We calculated the shear modulus, Debye temperature and refractive index of 10 crystals that contain scandium with PBEsol, using the unnamed plane-wave code, and collect the results here.

```
crystal	structure	shear modulus (GPa)	elastic Debye temperature (K)	long-wavelength refractive index
Y2ScCu2AgO6	C2	37.0	364	2.3
LuScF6	P2/m	43.2	402	1.6
Sc2Sn2O7	C2/m	39.5	402	2.0
CuScO2	R-3m	47.1	459	2.5
Sc2InF9	Cmmm	40.0	467	1.5
YScIn2N4	R-3m	96.2	532	3.0
ScInN2	Pmmn	114.3	605	3.0
ScAlN2	P3m1	64.0	630	2.4
Sc2Al2InN5	C2/m	140.2	780	2.8
Sc3AlGaN5	Cm	139.3	812	3.0
```

The refractive index and the shear modulus tend to move in the same direction here, so crystals with a higher refractive index generally have a higher shear modulus. The trend does not hold for Y2ScCu2AgO6 and LuScF6. With 2.3 against 1.6, Y2ScCu2AgO6 has the higher refractive index, and still its shear modulus, at 37.0 GPa, is lower than that of LuScF6, at 43.2 GPa. Taking only the 5 crystals that contain nitrogen, the mean refractive index is 2.8. The remaining crystals average 2.0.